Change in volume per atom and distance to the site's neighbours of point defects in crystals that contain phosphorus

Each of the 7 point defects in crystals that contain phosphorus in the table has its change in volume per atom and distance to the site's neighbours listed, as calculated with PBE in the unnamed plane-wave code.

```
crystal     crystal structure                      defect  change in volume (%)  mean distance to neighbours (Å)
AlIn3As2P2                R3m                      25% Ge                  1.79                           2.6640
Ga2InAs2P                P3m1                       25% S                  0.78                           2.6025
NiMoP2               P6_3/mmc  Nb-doped, cell of 32 atoms                  0.57                           2.5781
GaInAsP                    Cm                    16.7% Si                  0.41                           2.5124
GaP                  wurtzite  Si-doped, cell of 36 atoms                  0.44                           2.3872
AlGa5P6                  P3m1  Zn-doped, cell of 48 atoms                 -0.18                           2.3716
AlInP2                  I-4m2  Fe-doped, cell of 32 atoms                 -0.49                           2.3714
```

The change in volume per atom and the distance to the site's neighbours tend to rise together: a larger change in volume per atom usually comes with a larger distance to the site's neighbours. An exception appears with Si-doped GaP (change in volume per atom 0.44 %, distance to the site's neighbours 2.3872 Å) and GaInAsP with 16.7% Si (change in volume per atom 0.41 %, distance to the site's neighbours 2.5124 Å): the crystal with the larger change in volume per atom, Si-doped GaP, has the smaller distance to the site's neighbours. Averaged over the 3 crystals that contain arsenic, the change in volume per atom is 0.99 %, against 0.08 % for the rest. For the change in volume per atom, the two ends of the table are Fe-doped AlInP2 at -0.49 % and AlIn3As2P2 with 25% Ge at 1.79 %.